# Density, Young's modulus and bulk modulus of crystals that contain niobium: calculated values

Calculations with PET-OMat-S in UPET gave the density, Young's modulus and bulk modulus of 13 crystals that contain niobium, which the table reports.

| crystal | density (g/cm³) | Young's modulus (GPa) | bulk modulus (GPa) |
|---|---|---|---|
| Nb2VCN2 (Amm2) | 7.3 | 497.9 | 304.32 |
| Hf2TaNb2CN4 (Cm) | 11.5 | 313.0 | 262.95 |
| NbCr3C4 (C2/m) | 6.6 | 303.3 | 207.80 |
| TaNbW2C4 (P2/m) | 13.1 | 433.4 | 327.28 |
| HfTaNbN3 (P3m1) | 12.2 | 228.1 | 289.12 |
| NbW4 (Fmmm) | 16.6 | 297.7 | 267.91 |
| ScNbRu2Si2 (Pmn2_1) | 7.1 | 200.7 | 186.21 |
| Nb3Co2Mo (Fmm2) | 8.9 | 176.0 | 204.69 |
| KNbCuN2 (P-4m2) | 4.2 | 53.9 | 54.67 |
| Nb2AlC (P6_3/mmc) | 6.3 | 245.9 | 161.16 |
| TaNbAsP (Cm) | 9.3 | 254.1 | 180.72 |
| ZrNb3N4 (Pmm2) | 7.9 | 394.1 | 296.05 |
| Hf2Nb4C5 (C2) | 9.3 | 368.0 | 221.57 |

As a tendency, the crystals with the higher bulk moduli also have the higher Young's moduli. Compared with NbCr3C4, HfTaNbN3 has a higher bulk modulus (289.12 GPa against 207.80 GPa) but a Young's modulus that is lower (228.1 GPa against 303.3 GPa). This pair runs against the tendency. For the 6 crystals that contain carbon, the mean Young's modulus is 360.2 GPa. The remaining entries average 229.2 GPa. The Young's modulus is highest for Nb2VCN2, at 497.9 GPa, and lowest for KNbCuN2, at 53.9 GPa.